Here we look at 8 crystals of space group P-4m2. Their lattice parameter a, density and band gap were calculated with SCAN in GPAW 26.7.0 and are given in the table.

<table>
<tr><th>crystal</th><th>a (Å)</th><th>density (g/cm³)</th><th>band gap (eV)</th></tr>
<tr><td>GaAlN2</td><td>3.15</td><td>4.687</td><td>3.3</td></tr>
<tr><td>ScAlN2</td><td>3.26</td><td>3.368</td><td>2.5</td></tr>
<tr><td>GaAlP2</td><td>3.87</td><td>3.214</td><td>1.9</td></tr>
<tr><td>Al2AsP</td><td>3.94</td><td>3.070</td><td>1.6</td></tr>
<tr><td>RbTiCuN2</td><td>3.58</td><td>4.500</td><td>1.0</td></tr>
<tr><td>GaAlSb2</td><td>4.34</td><td>4.910</td><td>0.6</td></tr>
<tr><td>HfSiC2</td><td>3.29</td><td>7.372</td><td>0.0</td></tr>
<tr><td>In2SbP</td><td>4.38</td><td>5.336</td><td>0.0</td></tr>
</table>

The mean band gap is 2.0 eV for the 5 crystals that contain aluminium and 0.3 eV for those that do not. As a rule of thumb for this table, the band gap is smaller in crystals whose density is higher. Not every pair fits. GaAlN2 has a density of 4.687 g/cm³ and Al2AsP one of 3.070 g/cm³, so the density of GaAlN2 is higher, but the band gap of GaAlN2 is larger: 3.3 eV, compared with 1.6 eV for Al2AsP.